Crystals of space group I4mm that contain selenium: mean nearest-neighbour distance and density

Calculations with PET-OMat-S in UPET 0.3.1 give the mean nearest-neighbour distance and density for the 14 crystals of space group I4mm that contain selenium in the table below. The mean atomic mass column is read off the formula of each crystal and was not calculated.

```
crystal       mean nearest-neighbour distance (Å)  mean atomic mass (u)  density (g/cm³)
FeCo8Se3S5                                  2.222                    54              6.1
Ni6SiSe2                                    2.393                    60              7.6
Ni6SbSe2                                    2.423                    70              8.2
Ca3CrReSe7                                  2.613                    76              4.9
Ca3MnReSe7                                  2.615                    76              4.9
Ta4SeS3N4                                   2.307                    80             10.0
CuGe4Te2Se3                                 2.639                    85              5.9
Ta4Se3SN4                                   2.353                    87             10.5
HfMoSe5                                     2.423                    96              3.9
HfWSe5                                      2.422                   108              4.4
SnPb2SeS2                                   2.856                   113              6.7
SnPb4Se2S3                                  2.938                   120              7.1
Sn2Pb3Te3Se2                                3.057                   140              7.1
CdPb2Te2Se                                  3.042                   143              7.6
```

In most of the table, the mean atomic mass grows with the mean nearest-neighbour distance, so that a larger mean nearest-neighbour distance tends to come with a higher mean atomic mass. Ca3MnReSe7 and HfWSe5 go against the tendency. Although the mean nearest-neighbour distance of Ca3MnReSe7 is larger (2.615 Å versus 2.422 Å), its mean atomic mass is lower than that of HfWSe5 (76 u versus 108 u). Likewise, Ni6SbSe2 has a larger mean nearest-neighbour distance than Ta4Se3SN4 (2.423 Å and 2.353 Å), while its mean atomic mass is lower: 70 u for Ni6SbSe2 and 87 u for Ta4Se3SN4. Ni6SiSe2 and HfMoSe5 have nearly the same mean nearest-neighbour distance, 2.393 Å and 2.423 Å, but clearly different mean atomic masses: 60 u and 96 u.